Calculated ionisation energy, band gap and electron affinity of films that contain oxygen

Calculations with PBEsol+D3 in GPAW were carried out for 7 films that contain oxygen, and the resulting ionisation energy, band gap and electron affinity are collected below. All calculations were performed on structures relaxed with r2SCAN.

| crystal | crystal structure | film | ionisation energy (eV) | band gap (eV) | electron affinity (eV) |
|---|---|---|---|---|---|
| SnO2(001) | P4_2/mnm | 8.0 Å | 6.40 | 0.56 | 5.84 |
| SiGeO4(100) | Cmmm | 15.2 Å | 7.97 | 2.85 | 5.12 |
| SiO2(001) | rutile | 4.0 Å | 6.82 | 1.96 | 4.86 |
| Ga2O3(100) | C2/m | 17.9 Å | 7.01 | 2.18 | 4.84 |
| GaAgO2(11-20) | R-3m | 9.0 Å | 5.26 | 0.69 | 4.57 |
| Li2SiO3(110) | Cmc2_1 | 9.3 Å | 5.66 | 4.31 | 1.34 |
| MgSiO3(0001) | R-3 | 4.6 Å | 4.37 | 3.34 | 1.03 |

The ionisation energy and the electron affinity tend to rise together, with a higher ionisation energy usually accompanied by a larger electron affinity. An exception is seen for Ga2O3(100) and SnO2(001): Ga2O3(100) has the higher ionisation energy of the two (7.01 eV against 6.40 eV), yet its electron affinity is smaller (4.84 eV against 5.84 eV). The ionisation energy is highest for SiGeO4(100), with 7.97 eV, and lowest for MgSiO3(0001), with 4.37 eV.